Using the unnamed code with r2SCAN+rVV10, we obtained the maximum atomic spin moment and density of states near the Fermi level of 12 point defects in crystals that contain iron, listed in the table below.

| crystal | crystal structure | defect | max. spin moment of an atom (μB) | DOS within 0.4 eV of the Fermi level (states/eV per atom) |
|---|---|---|---|---|
| MnAl2FeRh4 | P4/mmm | Mg-doped, cell of 32 atoms | 3.91 | 0.20 |
| FeSi | CsCl type | Co-doped, cell of 32 atoms | 0.91 | 0.23 |
| FeCo2Ge | Heusler | Sb-doped, cell of 32 atoms | 3.17 | 0.33 |
| FeGe2 | I4/mcm | As-doped, cell of 24 atoms | 2.01 | 0.41 |
| NaFeAs | P4/nmm | Fe vacancy, cell of 23 atoms | 2.82 | 0.43 |
| Fe2B | I4/mcm | Al-doped, cell of 24 atoms | 2.59 | 0.47 |
| GaFe3Co4 | P4/mmm | Fe vacancy (site 3 of 3), cell of 31 atoms | 3.00 | 0.51 |
| Fe5SiB2 | I4/mcm | Al-doped, cell of 32 atoms | 2.61 | 0.54 |
| FeNi3 | Cu3Au type | Hf-doped, cell of 32 atoms | 3.28 | 0.57 |
| AlFe3 | Fm-3m | Fe vacancy (next to 8 Fe), cell of 31 atoms | 2.80 | 0.68 |
| GaFe3 | Fm-3m | Co-doped, cell of 32 atoms | 2.72 | 0.74 |
| Fe | bcc | Li-doped, cell of 32 atoms | 2.85 | 0.75 |

Of all entries, Mg-doped MnAl2FeRh4 has the largest maximum atomic spin moment, 3.91 μB, and Co-doped FeSi the smallest, 0.91 μB. We find no clear link between the maximum atomic spin moment and the density of states near the Fermi level for this set of crystals. With maximum atomic spin moments of 2.82 μB and 2.85 μB, the Fe vacancy in NaFeAs and Li-doped Fe are close in maximum atomic spin moment. Their densities of states near the Fermi level differ clearly, at 0.43 states/eV per atom and 0.75 states/eV per atom.